## The band gap, volume per atom, longitudinal speed of sound and minimum optical phonon frequency of crystals that contain selenium

Calculations with PBEsol in VASP gave the band gap, volume per atom, longitudinal speed of sound and minimum optical phonon frequency of 17 crystals that contain selenium. The table below shows the results.

```json
[
  {"crystal": "Hg4Se3S (P-43m)", "band gap (eV)": 0.0, "volume per atom (Å³)": 28.11, "longitudinal speed of sound (km/s)": 3.0, "min. optical phonon at Γ (cm⁻¹)": 19.27},
  {"crystal": "NiBiSe (P2_13)", "band gap (eV)": 0.0, "volume per atom (Å³)": 19.39, "longitudinal speed of sound (km/s)": 4.0, "min. optical phonon at Γ (cm⁻¹)": 64.68},
  {"crystal": "Cd3Te2Se (P-3m1)", "band gap (eV)": 0.0, "volume per atom (Å³)": 25.45, "longitudinal speed of sound (km/s)": 3.6, "min. optical phonon at Γ (cm⁻¹)": 23.05},
  {"crystal": "FeSe2 (Pa-3)", "band gap (eV)": 0.0, "volume per atom (Å³)": 15.37, "longitudinal speed of sound (km/s)": 6.2, "min. optical phonon at Γ (cm⁻¹)": 144.09},
  {"crystal": "OsSe2 (Pa-3)", "band gap (eV)": 0.0, "volume per atom (Å³)": 17.49, "longitudinal speed of sound (km/s)": 5.5, "min. optical phonon at Γ (cm⁻¹)": 120.75},
  {"crystal": "AlInSe3 (R3c)", "band gap (eV)": 0.2, "volume per atom (Å³)": 22.67, "longitudinal speed of sound (km/s)": 4.4, "min. optical phonon at Γ (cm⁻¹)": 65.18},
  {"crystal": "ScTlSe2 (R-3m)", "band gap (eV)": 0.3, "volume per atom (Å³)": 25.00, "longitudinal speed of sound (km/s)": 3.6, "min. optical phonon at Γ (cm⁻¹)": 48.37},
  {"crystal": "CdPb2SeS2 (P-3m1)", "band gap (eV)": 0.5, "volume per atom (Å³)": 24.42, "longitudinal speed of sound (km/s)": 3.6, "min. optical phonon at Γ (cm⁻¹)": 50.54},
  {"crystal": "MgPbSeS (P-6m2)", "band gap (eV)": 0.7, "volume per atom (Å³)": 22.99, "longitudinal speed of sound (km/s)": 4.0, "min. optical phonon at Γ (cm⁻¹)": 37.84},
  {"crystal": "Na2MgSnSe3S (Cm)", "band gap (eV)": 0.9, "volume per atom (Å³)": 28.59, "longitudinal speed of sound (km/s)": 3.4, "min. optical phonon at Γ (cm⁻¹)": 50.08},
  {"crystal": "MgZnCd2Se4 (Amm2)", "band gap (eV)": 1.0, "volume per atom (Å³)": 26.15, "longitudinal speed of sound (km/s)": 3.9, "min. optical phonon at Γ (cm⁻¹)": 36.91},
  {"crystal": "CaSe3C (R-3c)", "band gap (eV)": 1.0, "volume per atom (Å³)": 25.74, "longitudinal speed of sound (km/s)": 3.5, "min. optical phonon at Γ (cm⁻¹)": -56.15},
  {"crystal": "LiCdAgSiSe4 (I-4)", "band gap (eV)": 1.1, "volume per atom (Å³)": 24.20, "longitudinal speed of sound (km/s)": 3.7, "min. optical phonon at Γ (cm⁻¹)": 35.63},
  {"crystal": "Al2Se2S (Cm)", "band gap (eV)": 1.2, "volume per atom (Å³)": 23.40, "longitudinal speed of sound (km/s)": 4.1, "min. optical phonon at Γ (cm⁻¹)": 50.66},
  {"crystal": "Mg2SeS (P4/mmm)", "band gap (eV)": 2.1, "volume per atom (Å³)": 18.81, "longitudinal speed of sound (km/s)": 6.2, "min. optical phonon at Γ (cm⁻¹)": 92.07},
  {"crystal": "Be4CdSe4S (Imm2)", "band gap (eV)": 2.2, "volume per atom (Å³)": 18.28, "longitudinal speed of sound (km/s)": 5.4, "min. optical phonon at Γ (cm⁻¹)": 51.36},
  {"crystal": "Li2Se (antifluorite)", "band gap (eV)": 2.8, "volume per atom (Å³)": 17.52, "longitudinal speed of sound (km/s)": 4.9, "min. optical phonon at Γ (cm⁻¹)": 288.04}
]
```

The minimum optical phonon frequency ranges from -56.15 cm⁻¹ for CaSe3C to 288.04 cm⁻¹ for Li2Se. The volume per atom and the minimum optical phonon frequency tend to move in opposite directions. A larger volume per atom usually goes with a lower minimum optical phonon frequency. Na2MgSnSe3S goes against this tendency when set beside Cd3Te2Se. Its volume per atom is larger (28.59 Å³ against 25.45 Å³). Its minimum optical phonon frequency is higher (50.08 cm⁻¹ against 23.05 cm⁻¹). With a volume per atom of 17.49 Å³, OsSe2 is close to Li2Se at 17.52 Å³. Yet the minimum optical phonon frequency of OsSe2 is 120.75 cm⁻¹, against 288.04 cm⁻¹ for Li2Se. An imaginary phonon frequency appears in the table as a negative value. Where one occurs, the structure is not stable in its present form. The calculations say nothing about whether every crystal here can be made. Some have so far been described only on paper.